Calculated mean nearest-neighbour distance and density of crystals of space group P3m1 that contain oxygen

This table contains 16 crystals of space group P3m1 that contain oxygen. Their mean nearest-neighbour distance and density were not taken from experiment but calculated with PET-MAD-S 1.6 in UPET 0.3.1.

```
crystal      mean nearest-neighbour distance (Å)  density (g/cm³)
La3YO6                                     2.376            6.396
YBiO3                                      2.305            7.959
LuYO3                                      2.240            7.899
Nb2Mo2CO3                                  2.201            8.501
GaCdCuO3                                   2.099            7.376
LiLaHf3PbO9                                2.078            8.153
CaLiLaHf3O9                                2.071            6.927
ZnCdO2                                     2.016            6.269
Mg2ZnCdO4                                  1.991            4.693
Mg3ZnO4                                    1.973            3.544
MgZnO2                                     1.969            4.285
MgZn5O6                                    1.969            5.244
MgZn3O4                                    1.969            5.004
ReWMoO9                                    1.868            6.269
CrWTeO9                                    1.841            5.426
WTeSO9                                     1.736            5.718
```

A tendency is seen for the density to be higher where the mean nearest-neighbour distance is larger. Against this tendency, the density of Mg3ZnO4 (3.544 g/cm³) is lower than that of WTeSO9 (5.718 g/cm³), even though the mean nearest-neighbour distance of Mg3ZnO4 (1.973 Å) is larger than that of WTeSO9 (1.736 Å). Among the listed crystals, the mean nearest-neighbour distance of La3YO6 is largest and that of WTeSO9 is smallest, with 2.376 Å and 1.736 Å respectively.

It is not shown by calculations of this type that all of these crystals can be made. Some have so far only been described on paper.